Values of densities of states near the Fermi level for 10 crystals that contain indium. They were calculated in VASP 6.6.1 with LAK. Geometries were not relaxed here. They were taken from a relaxation with PBEsol. Unlike the other columns, the mean atomic mass is derived from the formula.

| crystal | mean atomic mass (u) | DOS within 0.2 eV of the Fermi level (states/eV per atom) |
|---|---|---|
| InNi3PdBi (P3m1) | 101 | 0.56 |
| InNiAu (P3m1) | 123 | 0.47 |
| InNiAg (P3m1) | 94 | 0.44 |
| InNiCu (P3m1) | 79 | 0.44 |
| Sr2InCdHg4 (R-3m) | 151 | 0.40 |
| K2InAs (P6_3/mmc) | 67 | 0.39 |
| GaIn2 (I4/mmm) | 100 | 0.37 |
| In2Ni3Cu3Sb2 (Pmm2) | 84 | 0.36 |
| In2Au (antifluorite) | 142 | 0.30 |
| InBAs2 (R3m) | 69 | 0.04 |

Mean atomic mass says little about density of states near the Fermi level in this set. No clear pattern shows. Split the table by whether the crystals contain nickel. The 5 that do have a mean density of states near the Fermi level of 0.45 states/eV per atom. The others average 0.30 states/eV per atom. The highest density of states near the Fermi level is that of InNi3PdBi, at 0.56 states/eV per atom. The lowest density of states near the Fermi level is that of InBAs2, at 0.04 states/eV per atom.

The calculations say nothing about whether all these crystals can be made. Several are hypothetical.